# Computed Young's modulus, transverse speed of sound, bulk modulus and maximum zone-centre phonon frequency without LO shift for crystals with the rutile structure

I computed the Young's modulus, transverse speed of sound, bulk modulus and maximum zone-centre phonon frequency without LO shift for 6 crystals with the rutile structure with PBEsol, using GPAW, and collect the results in the following table.

```
crystal  Young's modulus (GPa)  transverse speed of sound (km/s)  bulk modulus (GPa)  max. phonon at Γ, no LO shift (cm⁻¹)
GeO2                     338.8                              4.68                 242                                833.92
SnO2                     232.5                              3.60                 194                                736.70
NiF2                     108.5                              2.85                 127                                493.57
CoF2                      62.1                              2.16                 120                                475.93
FeF2                      91.2                              2.77                 113                                482.00
MgF2                     129.8                              4.02                 100                                505.00
```

In most cases, the crystal with the higher transverse speed of sound also has the higher maximum zone-centre phonon frequency without LO shift. Not every pair follows this. For MgF2 the transverse speed of sound is 4.02 km/s and for SnO2 it is 3.60 km/s, so MgF2 has the higher transverse speed of sound, yet the maximum zone-centre phonon frequency without LO shift of MgF2, 505.00 cm⁻¹, is lower than that of SnO2, 736.70 cm⁻¹. The transverse speed of sound ranges from 2.16 km/s for CoF2 up to 4.68 km/s for GeO2.